Substitution energy and distance to the site's neighbours for a set of selenium-doped crystals

Listed are 11 selenium-doped crystals together with their substitution energy and distance to the site's neighbours. The values were calculated in GPAW with PBEsol.

```
crystal    crystal structure                                                                defect  substitution energy (eV)  mean distance to neighbours (Å)
KCl                rock salt                                            Se-doped, cell of 32 atoms                      3.62                           3.2115
Ge2PBr                     –                                     Se-doped, sheet, cell of 32 atoms                      1.12                           2.4506
NbP                   I4_1md                                            Se-doped, cell of 36 atoms                      0.48                           2.5687
KHS                   Pmc2_1                                            Se-doped, cell of 24 atoms                      0.36                           1.4872
Cd2PCl                   R3m  Se-doped, +2.4% biaxial strain in the (0001) plane, cell of 28 atoms                      0.19                           2.6569
MoAsBr                     –                                     Se-doped, sheet, cell of 36 atoms                     -0.06                           2.4882
SnTe               rock salt                                            Se-doped, cell of 32 atoms                     -0.19                           3.0468
Ga3SbAs2                P3m1                                            Se-doped, cell of 24 atoms                     -0.47                           2.5988
Li3Bi               P6_3/mmc                                            Se-doped, cell of 24 atoms                     -0.73                           2.9435
Sr3Ge2As4             P2_1/c                                            Se-doped, cell of 36 atoms                     -0.81                           2.6050
KTiPBr2                P-6m2                                            Se-doped, cell of 35 atoms                     -1.39                           2.5200
```

Comparing the substitution energy with the distance to the site's neighbours across the table reveals no evident trend. The highest substitution energy in the table belongs to Se-doped KCl (3.62 eV), the lowest to Se-doped KTiPBr2 (-1.39 eV).

Only neutral defects are treated, and the energies assume that atoms are exchanged with the pure elements.